**Crystals that contain gallium: band gap and mean nearest-neighbour distance**

The table lists the band gap and mean nearest-neighbour distance of 6 crystals that contain gallium, calculated with r2SCAN in VASP.

| crystal | band gap (eV) | mean nearest-neighbour distance (Å) |
|---|---|---|
| GaInCu2O4 (P2/m) | 0.879 | 1.90 |
| Y4AlGaSb6 (Pm) | 0.000 | 2.85 |
| AlGa2In2As5 (Cm) | 0.688 | 2.49 |
| YGaO3 (C2/m) | 4.085 | 2.01 |
| Al8GaInP10 (Pm) | 1.609 | 2.37 |
| Ga2AsBr (Pmn2_1) | 1.048 | 2.46 |

Band gap and mean nearest-neighbour distance are negatively correlated in this set: crystals whose band gap is larger mostly have a smaller mean nearest-neighbour distance. The trend does not hold for Al8GaInP10 and GaInCu2O4. Although the band gap of Al8GaInP10, 1.609 eV, is larger than that of GaInCu2O4, 0.879 eV, the mean nearest-neighbour distance of Al8GaInP10 (2.37 Å) is larger than that of GaInCu2O4 (1.90 Å). The largest mean nearest-neighbour distance in the table belongs to Y4AlGaSb6 (2.85 Å), the smallest mean nearest-neighbour distance to GaInCu2O4 (1.90 Å).